Selected crystals that contain silicon: calculated density, formation energy, density of states near the Fermi level and volume per atom

The table lists the density, formation energy, density of states near the Fermi level and volume per atom of 11 crystals that contain silicon, calculated with PBEsol in GPAW.

| crystal | structure | density (g/cm³) | formation energy (eV/atom) | DOS within 0.2 eV of the Fermi level (states/eV per atom) | volume per atom (Å³) |
|---|---|---|---|---|---|
| Si4Ge3Sn | P3m1 | 4.10 | 0.081 | 0.085 | 22.725 |
| SiGe4Pb3 | P-43m | 6.84 | 0.246 | 0.127 | 28.551 |
| Ni3Si5Bi | P3m1 | 6.42 | -0.315 | 0.253 | 15.113 |
| TaSi | Cmmm | 11.25 | -0.299 | 0.410 | 15.431 |
| Pt2Si | P6_3/mmc | 15.83 | -0.469 | 0.421 | 14.622 |
| YRe2SiC | Cmcm | 10.91 | -0.491 | 0.436 | 15.269 |
| LaPt2SiGe | Pmm2 | 11.30 | -1.063 | 0.530 | 18.514 |
| Hf3Co3SiGe2 | P-6 | 11.24 | -0.749 | 0.657 | 14.538 |
| Ti3Co3Si2Sn | P-62m | 6.65 | -0.667 | 0.754 | 13.738 |
| CeCu2Si2 | I4/mmm | 6.76 | -0.604 | 1.423 | 15.880 |
| CeMoSi | P4/nmm | 7.52 | -0.378 | 2.362 | 19.447 |

- No crystal in the table exceeds SiGe4Pb3 in formation energy (0.246 eV/atom), and none falls below LaPt2SiGe (-1.063 eV/atom).
- Crystals with a higher density of states near the Fermi level tend to have a lower formation energy.
- The trend does not hold for CeMoSi relative to LaPt2SiGe: density of states near the Fermi level 2.362 states/eV per atom against 0.530 states/eV per atom, formation energy -0.378 eV/atom against -1.063 eV/atom. The crystal with the higher density of states near the Fermi level thus has the higher formation energy.